For 15 point defects in crystals that contain germanium we calculated the outward shift of the neighbours and maximum shift of a host atom with GFN1-xTB in tblite 0.8.0, and the table collects the results.

| crystal | crystal structure | defect | mean outward shift of neighbours (Å) | max. shift of a host atom (Å) |
|---|---|---|---|---|
| SiGe | Pmma | Ge-on-Si antisite, −1.2% biaxial strain in the (100) plane, cell of 32 atoms | 0.04 | 0.05 |
| Si5Ge3Sn4 | Cm | Ge-on-Si antisite (site 2 of 5), cell of 36 atoms | 0.03 | 0.05 |
| Si3Ge5 | P3m1 | Ge-on-Si antisite (site 1 of 3), cell of 32 atoms | 0.03 | 0.03 |
| Si4GeSnN8 | R3m | N vacancy (next to 3 Si and 1 Sn), cell of 27 atoms | −0.01 | 0.58 |
| TaSi5Ge6 | P-4m2 | Si-on-Ge antisite (site 1 of 3), cell of 24 atoms | −0.05 | 0.63 |
| Si3Ge4Sn | Pmm2 | Ge vacancy (next to 4 Si), cell of 31 atoms | −0.10 | 0.22 |
| Si2GeSnC4 | Pm | C vacancy (next to 1 Ge, 1 Si and 2 Sn), cell of 31 atoms | −0.15 | 0.27 |
| Si3Ge4Sn3 | R3m | Ge-on-Sn antisite (next to 1 Ge and 3 Si), cell of 30 atoms | −0.15 | 0.16 |
| Si5Ge3 | R3m | Ge vacancy (site 1 of 3), cell of 31 atoms | −0.17 | 0.38 |
| Ge3C | P3m1 | Ge vacancy (site 2 of 6), cell of 31 atoms | −0.23 | 0.28 |
| Si4Ge3C | P-43m | Ge vacancy, cell of 31 atoms | −0.29 | 0.35 |
| SiGe6Sn3 | R3m | Sn vacancy (site 2 of 3), cell of 29 atoms | −0.32 | 0.39 |
| SiGe5Sn2 | R3m | Ge-on-Sn antisite (next to 1 Ge and 3 Sn), cell of 32 atoms | −0.32 | 0.63 |
| SiGe4Sn3 | P3m1 | Sn vacancy (site 3 of 3), cell of 31 atoms | −0.42 | 0.44 |
| Si4Ge3Sn | Cm | Si vacancy (next to 1 Ge, 1 Si and 2 Sn), cell of 31 atoms | −0.55 | 0.71 |

In general, a larger maximum shift of a host atom comes with a smaller outward shift of the neighbours in this table, with some exceptions. Not every pair fits. For the Si-on-Ge antisite in TaSi5Ge6 the maximum shift of a host atom is 0.63 Å and for the Ge vacancy in Si4Ge3C it is 0.35 Å, so the Si-on-Ge antisite in TaSi5Ge6 is ahead there. Its outward shift of the neighbours, however, is larger: −0.05 Å for the Si-on-Ge antisite in TaSi5Ge6, −0.29 Å for the Ge vacancy in Si4Ge3C. Of all the crystals here, the Si vacancy in Si4Ge3Sn has the largest maximum shift of a host atom, at 0.71 Å, and the Ge-on-Si antisite in Si3Ge5 has the smallest, at 0.03 Å.